## Density and volume per atom in crystals of space group I4/mmm that contain gold

The table lists the density and volume per atom of 8 crystals of space group I4/mmm that contain gold, calculated with EAM in LAMMPS.

| crystal | density (g/cm³) | volume per atom (Å³) |
|---|---|---|
| Ag3Au | 12.86 | 16.81 |
| AuPd3 | 14.03 | 15.27 |
| AuPd | 15.90 | 15.84 |
| CuAu2 | 16.55 | 15.30 |
| Ta8Au | 16.67 | 18.20 |
| AgAu3 | 17.27 | 16.80 |
| Au8Pt | 19.49 | 16.76 |
| Au3Pt5 | 19.54 | 16.64 |

Ta8Au and AuPd3 mark the two ends of the range in volume per atom, with 18.20 Å³ and 15.27 Å³. Compared crystal by crystal, density and volume per atom follow no recognizable pattern. To obtain density in g/cm³, divide the mean atomic mass (in u) by the volume per atom (in Å³) and multiply by 1.6605.